# Defect formation energy, maximum shift of a host atom and outward shift of the neighbours in point defects in crystals that contain carbon

I ran PET-MAD-S 1.6 calculations in UPET 0.3.1 on 16 point defects in crystals that contain carbon to get their defect formation energy, maximum shift of a host atom and outward shift of the neighbours. The table gives the results.

| crystal | crystal structure | defect | defect formation energy (eV) | max. shift of a host atom (Å) | mean outward shift of neighbours (Å) |
|---|---|---|---|---|---|
| Si3GeSnC3 | P3m1 | C vacancy (site 1 of 3), −1.5% biaxial strain in the (0001) plane, cell of 31 atoms | 0.02 | 1.3 | −0.273 |
| Si6SnC | R3m | Si vacancy (next to 3 Si and 1 Sn), cell of 31 atoms | 1.48 | 0.8 | −0.274 |
| TiSiC2 | P6_3mc | Si-on-C antisite (next to 3 Si and 1 Ti), cell of 32 atoms | 2.71 | 0.6 | 0.299 |
| Zr4MoC5 | R-3m | C vacancy (site 3 of 3), cell of 29 atoms | −0.68 | 0.3 | 0.202 |
| LaB5C | P4mm | C vacancy, cell of 55 atoms | 0.33 | 0.3 | 0.037 |
| Si5C | Imm2 | C-on-Si antisite (next to 2 C), cell of 30 atoms | 2.82 | 0.3 | −0.269 |
| MoSiC2 | P-4m2 | C-on-Si antisite, +1% biaxial strain in the (001) plane, cell of 32 atoms | 3.55 | 0.3 | −0.283 |
| SiGe2C | P-4m2 | C-on-Si antisite, cell of 32 atoms | 0.76 | 0.3 | −0.265 |
| ScZr2C3 | I4/mmm | C vacancy (next to 4 Sc and 2 Zr), cell of 29 atoms | −1.29 | 0.2 | 0.156 |
| SiC | P6_3mc | C vacancy (site 1 of 3), cell of 47 atoms | 3.75 | 0.1 | 0.065 |
| ZrTa2C3 | P-3m1 | Ta vacancy, cell of 23 atoms | 5.84 | 0.1 | 0.052 |
| TaSi2C3 | P3m1 | Ta-on-Si antisite (site 4 of 4), cell of 48 atoms | 0.57 | 0.1 | 0.118 |
| TaNbVC3 | P3m1 | V vacancy, cell of 23 atoms | 4.49 | 0.1 | 0.032 |
| Hf4TiCN4 | R3m | Hf vacancy (site 4 of 4), cell of 29 atoms | 1.49 | 0.1 | 0.078 |
| HfTaC2 | R-3m | Ta-on-Hf antisite, cell of 32 atoms | 0.78 | 0.0 | −0.044 |
| WMoC2 | Pmm2 | C vacancy (next to 4 Mo and 2 W), cell of 31 atoms | 1.95 | 0.0 | 0.026 |

In this set the outward shift of the neighbours is smallest for the C-on-Si antisite in MoSiC2 (−0.283 Å) and largest for the Si-on-C antisite in TiSiC2 (0.299 Å). The outward shift of the neighbours and the maximum shift of a host atom appear unrelated here. Averaged over the 3 crystals that contain zirconium, the outward shift of the neighbours is 0.137 Å. For the rest it is −0.058 Å. All defects here are neutral. Their energies refer to exchanging atoms with the pure elements.